For 6 crystals of two elements, we calculated the densities of states near the Fermi level with AM05, using VASP 6.6.1. The results are collected in the table below. The relaxation of the structures was carried out with PBEsol, before the calculations reported here. No calculation was needed for the mean atomic mass, which is given by the formula.

| crystal | mean atomic mass (u) | DOS within 0.2 eV of the Fermi level (states/eV per atom) |
|---|---|---|
| NbN (WC type) | 53 | 0.120 |
| ScP (rock salt) | 38 | 0.132 |
| FeCo (Cmmm) | 57 | 0.961 |
| CoCu (Amm2) | 61 | 0.981 |
| Co3Ir (Pmm2) | 92 | 1.152 |
| TaNb (Cmmm) | 137 | 1.365 |

Of all entries, TaNb has the highest density of states near the Fermi level (1.365 states/eV per atom), while NbN has the lowest (0.120 states/eV per atom). In most cases, the crystal with the higher mean atomic mass also has the higher density of states near the Fermi level. Compare NbN and ScP: NbN has a higher mean atomic mass, 53 u against 38 u, and still its density of states near the Fermi level of 0.120 states/eV per atom is lower than the 0.132 states/eV per atom of ScP. The 3 crystals that contain cobalt have a mean density of states near the Fermi level of 1.031 states/eV per atom, the others one of 0.539 states/eV per atom.